# Table of formation energy, volume per atom and density of states near the Fermi level for crystals that contain hafnium

Calculated values of the formation energy, volume per atom and density of states near the Fermi level for 9 crystals that contain hafnium are collected in the table. The calculations used r2SCAN+D3(BJ) in VASP. Mean atomic masses come straight from the formula, not from the calculations.

| crystal | formation energy (eV/atom) | volume per atom (Å³) | mean atomic mass (u) | DOS within 0.2 eV of the Fermi level (states/eV per atom) |
|---|---|---|---|---|
| HfTaSnTe6 (P3m1) | -0.467 | 30.194 | 138.2 | 0.4 |
| HfPtTe4 (P2/m) | -0.590 | 28.902 | 147.3 | 0.3 |
| ZrHfSnTe6 (P3m1) | -0.723 | 31.555 | 128.2 | 0.2 |
| HfWSe4 (Cm) | -0.881 | 22.353 | 113.0 | 0.5 |
| HfTaSnSe6 (P3m1) | -0.937 | 24.443 | 105.8 | 0.3 |
| HfWSe3S (P3m1) | -1.013 | 21.898 | 105.2 | 0.2 |
| HfTaSe4 (P-3m1) | -1.206 | 23.519 | 112.6 | 0.4 |
| HfTaSnS6 (P3m1) | -1.207 | 21.455 | 74.5 | 0.3 |
| Hf3Te2Se2S2 (C2/m) | -1.466 | 26.357 | 112.5 | 0.1 |

A higher mean atomic mass mostly goes with a larger volume per atom in this table. HfPtTe4 goes against this tendency. Its mean atomic mass is higher than that of ZrHfSnTe6 (147.3 u against 128.2 u), yet its volume per atom, 28.902 Å³, is smaller than the 31.555 Å³ of ZrHfSnTe6. Another case to look at is HfWSe4 compared with HfTaSnSe6. Although HfWSe4 has the higher mean atomic mass of the two, at 113.0 u against 105.8 u, its volume per atom is smaller: 22.353 Å³ for HfWSe4, 24.443 Å³ for HfTaSnSe6. The series HfTaSnS6 21.455 Å³, HfTaSnSe6 24.443 Å³, HfTaSnTe6 30.194 Å³ replaces one element by the next in its group, and each step raises the volume per atom. A mean volume per atom of 29.252 Å³ is found for the 4 crystals that contain tellurium, and one of 22.734 Å³ for the others.